For 9 crystals that contain cobalt, the mean nearest-neighbour distance and formation energy were calculated with r2SCAN, using VASP 6.6.1, and are collected in the following table.

```
crystal	structure	mean nearest-neighbour distance (Å)	formation energy (eV/atom)
CdCoC2O6	R-3	1.473	-1.474
Al4Co3Rh	Im-3m	2.485	-0.691
Co4NiCuS8	F-43m	2.208	-0.544
CoP	NiAs type	2.278	-0.441
Co3PtSi8	Cmmm	2.304	-0.429
HfCo6Ge6	P6/mmm	2.426	-0.196
Mn8Co4SiGe3	P-43m	2.542	-0.114
Co3NiRu	R3m	2.489	0.113
HfCoSb	half-Heusler	2.700	0.315
```

A tendency can be seen for the mean nearest-neighbour distance to be larger where the formation energy is higher. Against this tendency, CoP has a higher formation energy than Al4Co3Rh (−0.441 eV/atom against −0.691 eV/atom) and still a smaller mean nearest-neighbour distance (2.278 Å against 2.485 Å).